The 6 point defects in crystals that contain zinc in the table below are compared by their change in volume per atom and distance to the site's neighbours, which were computed with SIESTA at the PBEsol+D3(BJ) level.

| crystal | crystal structure | defect | change in volume (%) | mean distance to neighbours (Å) |
|---|---|---|---|---|
| MgZn4O5 | Cm | Ga-doped, cell of 30 atoms | 0.79 | 1.894 |
| Zn3CdO4 | P3m1 | 25% N | −0.75 | 1.965 |
| ZnCdO2 | Pmm2 | 25% In, +1% biaxial strain in the (100) plane | 0.78 | 2.143 |
| Zn8SeS7 | P3m1 | 4.17% Li | −0.14 | 2.327 |
| CaZn2P2 | C2/m | 25% Si, +1.5% biaxial strain in the (11-20) plane | −0.46 | 2.454 |
| Zn5HgTe4Se2 | P3m1 | 25% Sb | −1.40 | 2.625 |

- Crystals with a larger change in volume per atom tend to have a smaller distance to the site's neighbours, although this is a general tendency and not a strict rule.
- When Zn8SeS7 with 4.17% Li and Zn3CdO4 with 25% N are compared, the tendency is reversed: Zn8SeS7 with 4.17% Li has the larger change in volume per atom, −0.14 % against −0.75 %, yet its distance to the site's neighbours is larger, 2.327 Å against 1.965 Å.
- The 3 crystals that contain oxygen have a mean distance to the site's neighbours of 2.001 Å, compared with 2.469 Å for the rest.